**Band gaps computed for crystals with the rock-salt structure**

For 7 crystals with the rock-salt structure, the table reports the band gaps, computed at the PW91 level in PySCF. All calculations start from structures previously relaxed with PBEsol. Mean atomic masses are included for reference. They follow from the formula of each crystal.

| crystal | band gap (eV) | mean atomic mass (u) |
|---|---|---|
| CaTe | 1.44 | 83.8 |
| TbAs | 0.00 | 116.9 |
| CaSe | 2.01 | 59.5 |
| LiH | 3.19 | 4.0 |
| NiS | 0.00 | 45.4 |
| CaS | 2.34 | 36.1 |
| NbP | 0.00 | 61.9 |

The series CaS 2.34 eV, CaSe 2.01 eV, CaTe 1.44 eV shows the band gap decreasing with each substitution further down the group. A higher mean atomic mass goes, for most of the crystals, with a smaller band gap. The tendency does not hold for CaTe and NiS. Although the mean atomic mass of CaTe is higher (83.8 u compared with 45.4 u), its band gap, 1.44 eV, is larger than that of NiS, 0.00 eV. Averaged over the 3 crystals that contain calcium, the band gap is 1.93 eV, while the remaining crystals average 0.80 eV.